The following table presents calculated values of the Fermi velocity and density of states near the Fermi level for 8 crystals that contain silver. The calculations were performed in GPAW with RPBE. The crystal structures used in these calculations had previously been relaxed with PBE. The mean atomic mass requires no calculation. It is obtained from the formula of each crystal.

<table>
<tr><th>crystal</th><th>structure</th><th>mean atomic mass (u)</th><th>mean Fermi velocity (×10⁵ m/s)</th><th>DOS within 0.2 eV of the Fermi level (states/eV per atom)</th></tr>
<tr><td>Al2CuAg</td><td>Cm</td><td>56.34</td><td>9.3</td><td>0.3</td></tr>
<tr><td>Co2CuAg</td><td>P3m1</td><td>72.32</td><td>4.7</td><td>0.6</td></tr>
<tr><td>TiAgRu2</td><td>Heusler</td><td>89.47</td><td>3.1</td><td>1.0</td></tr>
<tr><td>NbAgRu2</td><td>Heusler</td><td>100.73</td><td>3.1</td><td>1.3</td></tr>
<tr><td>InAgSn2</td><td>C2/m</td><td>115.03</td><td>10.4</td><td>0.4</td></tr>
<tr><td>TaAgRu2</td><td>Heusler</td><td>122.74</td><td>2.8</td><td>1.4</td></tr>
<tr><td>InAgBi2</td><td>Immm</td><td>160.16</td><td>8.1</td><td>0.5</td></tr>
<tr><td>AgW3</td><td>P2/m</td><td>164.85</td><td>3.7</td><td>0.7</td></tr>
</table>

Among these crystals, the Fermi velocity is highest for InAgSn2 (10.4 ×10⁵ m/s) and lowest for TaAgRu2 (2.8 ×10⁵ m/s). The Fermi velocity and the density of states near the Fermi level tend to move in opposite directions: crystals with a higher Fermi velocity mostly show a lower density of states near the Fermi level. InAgSn2 departs from this tendency: its Fermi velocity is higher than that of Al2CuAg (10.4 ×10⁵ m/s against 9.3 ×10⁵ m/s), yet its density of states near the Fermi level is higher (0.4 states/eV per atom against 0.3 states/eV per atom). The 3 crystals that contain ruthenium have a mean Fermi velocity of 3.0 ×10⁵ m/s, against 7.2 ×10⁵ m/s for the remaining crystals.